## Calculated maximum zone-centre phonon frequency without LO shift and mean nearest-neighbour distance of elemental crystals

This table covers 8 elemental crystals. For each crystal it gives the maximum zone-centre phonon frequency without LO shift and mean nearest-neighbour distance. The values come from calculations with PBE+D3(BJ), run in Quantum ESPRESSO 7.5.

| crystal | max. phonon at Γ, no LO shift (cm⁻¹) | mean nearest-neighbour distance (Å) |
|---|---|---|
| Te (P3_221) | 126 | 2.935 |
| Sn (P6_3/mmc) | 188 | 2.839 |
| Se (P3_221) | 203 | 2.442 |
| Se (P3_121) | 203 | 2.442 |
| Ge (P6_3/mmc) | 285 | 2.462 |
| S (P3_221) | 460 | 2.084 |
| P (Cmce) | 461 | 2.228 |
| C (diamond) | 1306 | 1.540 |

- Among these crystals, the maximum zone-centre phonon frequency without LO shift is highest for C (1306 cm⁻¹). It is lowest for Te (126 cm⁻¹).
- The table shows a tendency. The mean nearest-neighbour distance mostly falls as the maximum zone-centre phonon frequency without LO shift grows.
- Ge and Se (P3_221) form an exception. Ge has the higher maximum zone-centre phonon frequency without LO shift of the two, with 285 cm⁻¹ against 203 cm⁻¹. Its mean nearest-neighbour distance, however, is larger, with 2.462 Å against 2.442 Å.